Listed here are 19 crystals that contain phosphorus with their shear modulus, mean nearest-neighbour distance and maximum zone-centre phonon frequency without LO shift. All values were calculated with PET-MAD-S 1.6 in UPET.

| crystal | shear modulus (GPa) | mean nearest-neighbour distance (Å) | max. phonon at Γ, no LO shift (cm⁻¹) |
|---|---|---|---|
| Al2PN (P4/mmm) | 112.29 | 2.29 | 584.7 |
| NbWPC (Pmma) | 80.19 | 2.24 | 778.8 |
| Al2PN (Pmc2_1) | 73.49 | 2.03 | 658.7 |
| Al2GaAs2P (I-4m2) | 42.02 | 2.42 | 412.0 |
| In3AsP2 (I4/mmm) | 41.30 | 2.74 | 246.5 |
| Al5As4P (R3m) | 40.84 | 2.43 | 441.2 |
| Si2P2O (Cmc2_1) | 40.74 | 1.88 | 910.3 |
| Ga5SbAs3P (Cm) | 40.30 | 2.44 | 336.2 |
| Si3P4 (P31c) | 37.48 | 2.23 | 531.8 |
| SrCaPBr (P4/mmm) | 33.73 | 2.94 | 218.7 |
| Al2In3As2P3 (R3m) | 32.48 | 2.48 | 439.1 |
| AlGaBiP (Pmm2) | 31.27 | 2.50 | 381.1 |
| InTlPN (R3m) | 31.01 | 2.33 | 443.8 |
| In2SbP (Pmn2_1) | 24.86 | 2.62 | 308.3 |
| In4SbAs2P (R3m) | 24.58 | 2.63 | 308.4 |
| Ra2SrP2O8 (R-3m) | 22.87 | 1.79 | 1019.3 |
| In5BiSb3P (R3m) | 21.20 | 2.76 | 300.8 |
| Cd2Sn2Sb3P (C2) | 20.22 | 2.67 | 301.0 |
| SrCa3Zn2P4 (Amm2) | 16.62 | 2.47 | 427.8 |

The mean nearest-neighbour distance ranges from 1.79 Å for Ra2SrP2O8 to 2.94 Å for SrCaPBr. Across the table, mean nearest-neighbour distance and maximum zone-centre phonon frequency without LO shift tend to move in opposite directions: where the mean nearest-neighbour distance is larger, the maximum zone-centre phonon frequency without LO shift is mostly lower. For Al2In3As2P3 and Al2GaAs2P, the tendency is reversed. Although Al2In3As2P3 has the larger mean nearest-neighbour distance (2.48 Å against 2.42 Å), its maximum zone-centre phonon frequency without LO shift of 439.1 cm⁻¹ is higher than that of Al2GaAs2P, 412.0 cm⁻¹.